Table of elastic constant C13, shear modulus and mean nearest-neighbour distance for crystals of four elements

This entry covers 12 crystals of four elements. Their elastic constant C13, shear modulus and mean nearest-neighbour distance were calculated with PET-OMat-S, using UPET.

| crystal | structure | C13 (GPa) | shear modulus (GPa) | mean nearest-neighbour distance (Å) |
|---|---|---|---|---|
| Al4GaB7N12 | P3m1 | 91.5 | 163.81 | 1.627 |
| Y2Sc4AlN7 | R3m | 82.4 | 122.72 | 2.274 |
| LaLuIr6B4 | P6/mmm | 198.8 | 113.80 | 2.372 |
| Mn2GaTlCo4 | R-3m | 76.1 | 70.02 | 2.436 |
| AlGaAu2O4 | R-3m | 86.0 | 63.88 | 2.018 |
| ScCrInC | P-6m2 | 34.7 | 59.99 | 2.336 |
| Ti6FeTeS | P-6 | 91.3 | 54.02 | 2.508 |
| TiNbAl2Ni4 | P4/mmm | 155.2 | 53.03 | 2.564 |
| MnCrIr6Si8 | R3 | 68.6 | 48.52 | 2.343 |
| CoPdRuSi6 | P3m1 | 121.6 | 40.49 | 2.368 |
| Gd2AlCo2As | P4mm | 46.2 | 32.65 | 2.596 |
| MnRhBiAs | P3m1 | 67.0 | 24.99 | 2.600 |

Sorting by shear modulus roughly sorts by mean nearest-neighbour distance in the opposite direction. The match is not exact. Compare LaLuIr6B4 with ScCrInC. The shear modulus of LaLuIr6B4 is higher, at 113.80 GPa versus 59.99 GPa. Its mean nearest-neighbour distance, at 2.372 Å versus 2.336 Å, is larger all the same. The largest mean nearest-neighbour distance here is 2.600 Å, for MnRhBiAs. The smallest is 1.627 Å, for Al4GaB7N12.